**Mean nearest-neighbour distance and work function across films with (100) faces that contain antimony**

Here we have 12 films with (100) faces that contain antimony, and for each one the table lists the mean nearest-neighbour distance and work function, all calculated with PBEsol in VASP 6.6.1.

| crystal | crystal structure | film | mean nearest-neighbour distance (Å) | work function (eV) |
|---|---|---|---|---|
| InCo2Sb(100) | C2/m | 18.1 Å | 2.510 | 4.38 |
| Ca4SbPO(100) | I4mm | 11.3 Å | 2.537 | 3.06 |
| OsSb2(100) | Pnnm | 6.0 Å | 2.543 | 4.57 |
| LaPd2Sb2(100) | P4/nmm | 9.3 Å | 2.714 | 4.15 |
| TaNbSb2(100) | Imm2 | 5.5 Å | 2.790 | 4.29 |
| CeCuSb2(100) | P4/nmm | 8.7 Å | 2.791 | 3.91 |
| In2SbP(100) | – | 12 Å, P at the surface | 2.807 | 4.47 |
| AlSb(100) | I-4m2 | 5.4 Å | 2.878 | 4.27 |
| GaSb(100) | I-4m2 | 5.4 Å | 2.884 | 4.42 |
| LaAgSb2(100) | P4/nmm | 8.8 Å | 2.890 | 3.87 |
| CeAuSb2(100) | P4/nmm | 8.8 Å | 2.910 | 3.97 |
| Sb2Te3(100) | Immm | 8.6 Å | 2.915 | 4.40 |

Sorting these crystals by mean nearest-neighbour distance tells us nothing clear about their work function. Now Ca4SbPO(100) and OsSb2(100) are almost equal in mean nearest-neighbour distance, 2.537 Å and 2.543 Å, yet their work function differs clearly, 3.06 eV against 4.57 eV.